**Density, formation energy and volume per atom in a set of crystals that contain niobium**

In the following table I have gathered the density, formation energy and volume per atom of 17 crystals that contain niobium, which were obtained from PBEsol calculations carried out in the unnamed plane-wave code. The mean atomic mass is included for comparison, and it is obtained from the chemical formula rather than from the calculations.

| crystal | mean atomic mass (u) | density (g/cm³) | formation energy (eV/atom) | volume per atom (Å³) |
|---|---|---|---|---|
| Ti3NbO8 (Cm) | 30 | 4.12 | -2.99 | 12.24 |
| NbNiO4 (P2/c) | 36 | 5.89 | -1.85 | 10.12 |
| Nb2VSi6 (C222) | 45 | 5.42 | -0.62 | 13.80 |
| NbAl2 (P6_222) | 49 | 4.90 | -0.12 | 16.60 |
| TaNb3O8 (Cmmm) | 49 | 6.97 | -2.62 | 11.66 |
| Zr3TiNb2N6 (C2/m) | 49 | 7.46 | -1.65 | 10.97 |
| NbMoSi4 (Cmmm) | 50 | 6.02 | -0.57 | 13.86 |
| Ti6TaNb5Al12 (I4mm) | 52 | 5.40 | -0.35 | 16.10 |
| Nb2GaC (R3m) | 67 | 7.85 | -0.61 | 14.14 |
| NbCrW2N4 (P3m1) | 71 | 12.23 | -0.67 | 9.65 |
| TaNbN2 (Cmc2_1) | 75 | 11.77 | -1.33 | 10.64 |
| Nb3Cu (Cmmm) | 86 | 8.85 | 0.02 | 16.06 |
| NbAg4 (I4/m) | 105 | 10.40 | 0.27 | 16.74 |
| Ta5NbFe7 (R3m) | 107 | 13.12 | -0.23 | 13.52 |
| TiNbPtRu (P4mm) | 109 | 11.90 | -0.60 | 15.24 |
| TaNbRu3W (P4mm) | 127 | 13.81 | -0.09 | 15.25 |
| TaNb (Cmmm) | 137 | 12.91 | 0.00 | 17.62 |

In most cases, the crystals with a higher formation energy are also the ones whose volume per atom is larger, so the two properties tend to rise together. When NbCrW2N4 and Ti3NbO8 are compared, the tendency is reversed: NbCrW2N4 has the higher formation energy, -0.67 eV/atom against -2.99 eV/atom, yet its volume per atom is smaller, 9.65 Å³ against 12.24 Å³. The mean volume per atom of the other crystals is 14.50 Å³, while the 3 that contain nitrogen reach a mean of 10.42 Å³. Of all the crystals in the table, TaNb has the largest volume per atom at 17.62 Å³, while NbCrW2N4 has the smallest volume per atom at 9.65 Å³.